Density and volume per atom of crystals of two elements

Below are 7 crystals of two elements with their density and volume per atom. All values were calculated with r2SCAN+rVV10 using VASP.

| crystal | structure | density (g/cm³) | volume per atom (Å³) |
|---|---|---|---|
| ZrS | rock salt | 5.8 | 17.70 |
| Li3N | P6/mmm | 1.3 | 10.88 |
| ThSc3 | Cu3Au type | 5.8 | 26.34 |
| Ni3S2 | R32 | 6.1 | 12.98 |
| AlPt | CsCl type | 12.9 | 14.33 |
| NbAs | I4_1md | 8.0 | 17.48 |
| LuN | rock salt | 12.0 | 13.10 |

Sorting by density gives no recognisable order in volume per atom. Rule: density = mean atomic mass / volume per atom. For u and Å³, the factor 1.6605 converts the result to g/cm³.